Listed here are density and mean nearest-neighbour distance for 12 crystals that contain sodium. They were obtained from calculations with UPET 0.3.1 at the PET-OMAD-S level. Mean atomic masses follow from the formula of each crystal and are not results of the calculations.

| crystal | structure | density (g/cm³) | mean nearest-neighbour distance (Å) | mean atomic mass (u) |
|---|---|---|---|---|
| NaLiH4N2 | Fdd2 | 1.408 | 1.34 | 7.75 |
| NaLi5P2 | P3m1 | 1.566 | 2.51 | 14.95 |
| Na3CaYS4 | P-43m | 2.258 | 2.68 | 36.24 |
| KNa5Sb2 | P3m1 | 2.670 | 3.16 | 49.70 |
| Na2BrCl | R-3m | 2.783 | 2.86 | 40.33 |
| Na2CuCl3 | P-3m1 | 3.069 | 2.65 | 35.98 |
| KNaGeAs2 | C2 | 3.396 | 2.75 | 56.91 |
| Na2LiInF6 | Fm-3m | 3.577 | 2.15 | 28.17 |
| NaLiSe2 | P6_3/mmc | 3.614 | 2.68 | 46.97 |
| NaLaS2 | I4_1/amd | 3.772 | 2.87 | 56.51 |
| Na2TeO3 | Pma2 | 3.921 | 2.08 | 36.93 |
| NaCuTe | P4/nmm | 5.368 | 2.83 | 71.38 |

Of the crystals listed, KNa5Sb2 has the largest mean nearest-neighbour distance, at 3.16 Å, and NaLiH4N2 the smallest, at 1.34 Å. A higher mean atomic mass mostly goes with a larger mean nearest-neighbour distance in this set. A counterexample is NaCuTe against KNa5Sb2: its mean atomic mass is higher (71.38 u against 49.70 u), but its mean nearest-neighbour distance of 2.83 Å is smaller than the 3.16 Å of KNa5Sb2. Whether each of these crystals can be synthesised is not shown by calculations of this kind, and some are known only on paper.